## Formation energy and volume per atom computed for crystals of space group P3m1 that contain molybdenum

The table below lists the formation energy and volume per atom of 10 crystals of space group P3m1 that contain molybdenum, calculated with PBE in VASP. PBE usually gives volumes slightly larger than measured, and hence densities that are slightly too low.

| crystal | formation energy (eV/atom) | volume per atom (Å³) |
|---|---|---|
| Nb2W3Mo | -0.070 | 16.6 |
| TiAlMo | -0.009 | 16.2 |
| Ir3Mo7 | 0.040 | 15.5 |
| Ti3Al2Mo3C4 | -0.511 | 12.5 |
| W2MoN3 | -0.113 | 11.9 |
| Nb5MoC3N3 | -0.692 | 10.9 |
| ZrTiMoN3 | -1.173 | 10.6 |
| TaWMo2CN3 | -0.434 | 10.5 |
| Ta2Mo4CN5 | -0.510 | 10.5 |
| ZrCrMoN3 | -0.735 | 10.4 |

Among the crystals considered, Ir3Mo7 has the highest formation energy (0.040 eV/atom) and ZrTiMoN3 the lowest (-1.173 eV/atom). There is a tendency for the volume per atom to increase along with the formation energy: crystals with a higher formation energy mostly have a larger volume per atom. An exception is TaWMo2CN3: its formation energy (-0.434 eV/atom) is higher than that of Nb5MoC3N3 (-0.692 eV/atom), yet its volume per atom (10.5 Å³) is smaller than that of Nb5MoC3N3 (10.9 Å³). The mean formation energy is -0.610 eV/atom for the 6 crystals that contain nitrogen and -0.138 eV/atom for the rest of the set.